The table lists 7 point defects in crystals that contain scandium. For each crystal it gives the substitution energy, gap between filled and empty levels and maximum atomic spin moment. All values were calculated with r2SCAN+rVV10 in the unnamed code.

```
crystal     crystal structure                      defect  substitution energy (eV)  gap between filled and empty levels (eV)  max. spin moment of an atom (μB)
ScTaO4                   P2/c  Hf-doped, cell of 24 atoms                      1.88                                       0.0                              0.11
ScInO3                    R3c  Pb-doped, cell of 40 atoms                      2.67                                       0.4                              0.16
LuScAl2O6               P-3m1  Cl-doped, cell of 30 atoms                      6.01                                       0.0                              0.16
ScAlGaInO6                 R3  Zn-doped, cell of 40 atoms                      6.22                                       0.0                              0.13
YScSi2O7                   C2  Fe-doped, cell of 33 atoms                      6.24                                       1.1                              2.86
SrSc2O4                  Cmcm  Pb-doped, cell of 42 atoms                      7.94                                       0.3                              0.19
Sc2O3                    C2/m   P-doped, cell of 45 atoms                      8.19                                       0.7                              0.41
```

Crystals with a larger gap between filled and empty levels mostly have a larger maximum atomic spin moment as well. This is a tendency, not a strict rule. Compare Pb-doped ScInO3 with Pb-doped SrSc2O4. The gap between filled and empty levels is larger for Pb-doped ScInO3, at 0.4 eV against 0.3 eV. The maximum atomic spin moment of Pb-doped ScInO3, 0.16 μB, is nevertheless smaller than that of Pb-doped SrSc2O4, 0.19 μB.